Let's look at 10 crystals that contain selenium. We use GPAW with r2SCAN to calculate their formation energy and density of states near the Fermi level, and the table sums them up. We work out the mean atomic mass from the formula, so it isn't a result of the calculations.

| crystal | structure | mean atomic mass (u) | formation energy (eV/atom) | DOS within 0.2 eV of the Fermi level (states/eV per atom) |
|---|---|---|---|---|
| KScPb2Se6 | Amm2 | 97.23 | -0.787 | 0.2 |
| Al2GaInSe6 | P-3m1 | 71.23 | -0.676 | 0.4 |
| GaCu2AgSe4 | I-42m | 77.57 | -0.343 | 0.7 |
| Zn5Te3Se2 | C2/m | 86.76 | -0.332 | 0.3 |
| PdSe | rock salt | 92.70 | -0.246 | 0.6 |
| RuSe4 | C2/m | 83.39 | -0.192 | 0.3 |
| Hg2SnTe2Se | P-3m1 | 142.34 | -0.180 | 0.3 |
| CdAu2GeSe4 | Amm2 | 111.86 | -0.159 | 0.4 |
| Sb2Se3 | R-3m | 96.09 | 0.127 | 0.2 |
| Au3Se2 | P-42_1m | 149.77 | 0.156 | 0.8 |

In this table, density of states near the Fermi level and formation energy don't track each other in any clear way. Keep in mind that calculations like these cannot show whether every one of these crystals can be made. Some exist only on paper.